# Crystals that contain lead: formation energy, elastic constant C12 and shear modulus

Listed here are 13 crystals that contain lead and their formation energy, elastic constant C12 and shear modulus, each value calculated by the unnamed code with PBEsol.

| crystal | formation energy (eV/atom) | C12 (GPa) | shear modulus (GPa) |
|---|---|---|---|
| Ca2PbF6 (P-3m1) | -3.398 | 60.3 | 31.41 |
| BaTa2Al2Pb3O12 (I4mm) | -2.476 | 116.1 | 110.06 |
| Ba4PbO5 (I4/m) | -2.295 | 55.7 | 37.86 |
| Ca6PbBiN2 (Fm-3m) | -0.969 | 30.8 | 43.49 |
| SnPb3Te2Se2 (R3m) | -0.428 | 23.6 | 29.17 |
| Ca3La3Pb2 (R-3m) | -0.380 | 24.3 | 24.54 |
| Cu2PbS2 (I4/mmm) | -0.289 | 52.0 | 26.74 |
| Pb4Bi2O (I4/mmm) | -0.232 | 31.6 | 13.53 |
| AuPb (NiAs type) | -0.073 | 67.4 | 17.51 |
| CoPb2 (I4/mcm) | 0.264 | 51.0 | 36.66 |
| SnPb7 (P3m1) | 0.300 | 25.4 | 8.80 |
| GePb (wurtzite) | 0.313 | 29.3 | 19.35 |
| SiPb (NiAs type) | 0.528 | 46.0 | 18.66 |

Formation energy spans from -3.398 eV/atom for Ca2PbF6 to 0.528 eV/atom for SiPb. A higher formation energy generally goes with a lower shear modulus here, though not in every case. CoPb2 and Ca3La3Pb2 go against this: CoPb2 has the higher formation energy (0.264 eV/atom against -0.380 eV/atom) but the higher shear modulus (36.66 GPa against 24.54 GPa). Ca6PbBiN2 and Ca2PbF6 give another counterexample. The formation energy of Ca6PbBiN2, -0.969 eV/atom, is higher than the -3.398 eV/atom of Ca2PbF6, while the shear modulus of Ca6PbBiN2, 43.49 GPa, is higher than the 31.41 GPa of Ca2PbF6. Some of these crystals exist only on paper, and calculations of this kind do not show which ones can be made.